# Computed density of states near the Fermi level and work function of films with (111) faces

The table below lists 9 films with (111) faces together with their density of states near the Fermi level and work function, all of which were calculated with PBE in GPAW. Before these calculations, the crystal structures had been relaxed with a different method, namely PBEsol.

```
crystal,crystal structure,film,DOS within 0.2 eV of the Fermi level (states/eV per atom),work function (eV)
Ag(111),fcc,7.0 Å,0.30,4.5
Au(111),bcc,8.4 Å,0.33,4.6
In(111),bcc,10.7 Å,0.51,3.7
W(111),bcc,5.5 Å,0.85,4.2
TiZn3(111),Cu3Au type,6.7 Å,0.90,3.9
Fe(111),bcc,11.3 Å,1.16,4.0
Ta2Nb7(111),–,"8 Å, Ta at the surface",1.25,3.8
MgZr3(111),Cu3Au type,7.7 Å,1.63,4.1
Pd(111),–,"9 Å, Pd at the surface",2.18,5.2
```

In this table, the density of states near the Fermi level and the work function show no clear relation to each other.